# Table of shear modulus, elastic constant C11, lattice parameter a and bulk modulus for crystals of the CsCl type

For 11 crystals of the CsCl type, we calculated the shear modulus, elastic constant C11, lattice parameter a and bulk modulus with MACE-MPA-0, using MACE, and collect the results in the following table.

<table>
<tr><th>crystal</th><th>shear modulus (GPa)</th><th>C11 (GPa)</th><th>a (Å)</th><th>bulk modulus (GPa)</th></tr>
<tr><td>LiMg</td><td>15.20</td><td>32.36</td><td>3.44</td><td>24.2</td></tr>
<tr><td>CaY</td><td>13.68</td><td>34.25</td><td>4.18</td><td>27.7</td></tr>
<tr><td>AgPb</td><td>4.22</td><td>45.71</td><td>3.68</td><td>44.5</td></tr>
<tr><td>YZn</td><td>31.19</td><td>83.08</td><td>3.58</td><td>56.8</td></tr>
<tr><td>MgAu</td><td>27.73</td><td>91.94</td><td>3.30</td><td>74.8</td></tr>
<tr><td>TiCu</td><td>24.17</td><td>115.11</td><td>3.08</td><td>113.4</td></tr>
<tr><td>MnAu</td><td>23.29</td><td>118.75</td><td>3.22</td><td>114.0</td></tr>
<tr><td>ZnCu</td><td>33.88</td><td>120.72</td><td>2.96</td><td>111.8</td></tr>
<tr><td>ZnNi</td><td>38.20</td><td>145.98</td><td>2.89</td><td>139.1</td></tr>
<tr><td>HfMn</td><td>76.79</td><td>236.56</td><td>3.17</td><td>127.2</td></tr>
<tr><td>MoSb</td><td>83.19</td><td>312.68</td><td>3.31</td><td>170.1</td></tr>
</table>

- Of all entries, CaY shows the largest lattice parameter a, at 4.18 Å, while ZnNi shows the smallest lattice parameter a, at 2.89 Å.
- Looking down the table, one sees that the lattice parameter a mostly runs opposite to the elastic constant C11: crystals with a higher elastic constant C11 usually have a smaller lattice parameter a.
- MoSb is an exception to this trend: its elastic constant C11 is higher than that of TiCu (312.68 GPa against 115.11 GPa), yet its lattice parameter a is larger (3.31 Å against 3.08 Å).